The table holds 12 crystals of space group F-43m that contain oxygen. It lists their density, band gap and mean nearest-neighbour distance. GPAW 26.7.0 was used to compute these with PBE. The mean atomic mass is not a calculated result. It follows from the formula.

```
crystal     mean atomic mass (u)  density (g/cm³)  band gap (eV)  mean nearest-neighbour distance (Å)
BaSrZrSnO6                 53.09              6.1           4.05                                2.251
BaCaZrSnO6                 48.33              5.6           3.88                                2.240
TaGePbBiO6                 76.58              8.2           0.00                                2.224
BaTiSnPbO6                 60.71              7.5           2.77                                2.176
KNaTaNbO6                  43.19              5.6           1.85                                2.163
SrTiSnPbO6                 55.74              7.1           2.92                                2.156
SrYTaZnO6                  51.89              6.7           2.52                                2.148
SrCaHfTiO6                 45.00              5.7           2.53                                2.148
SrCaTiNbO6                 36.45              4.8           0.00                                2.148
MgAl4SnO8                  27.07              4.1           1.64                                1.986
MgCr4O8                    27.71              4.1           0.00                                1.949
GeSnO4                     42.56              2.8           1.76                                1.779
```

Crystals with a higher mean atomic mass mostly have a larger mean nearest-neighbour distance as well. This is a tendency, not a strict rule. Compare SrTiSnPbO6 with BaCaZrSnO6. The mean atomic mass is higher for SrTiSnPbO6, at 55.74 u against 48.33 u. The mean nearest-neighbour distance of SrTiSnPbO6, 2.156 Å, is nevertheless smaller than that of BaCaZrSnO6, 2.240 Å. SrYTaZnO6 and KNaTaNbO6 are also an exception. SrYTaZnO6 has the higher mean atomic mass, with 51.89 u against 43.19 u. Yet its mean nearest-neighbour distance is smaller, with 2.148 Å against 2.163 Å. The largest mean nearest-neighbour distance belongs to BaSrZrSnO6, with 2.251 Å. The smallest belongs to GeSnO4, with 1.779 Å.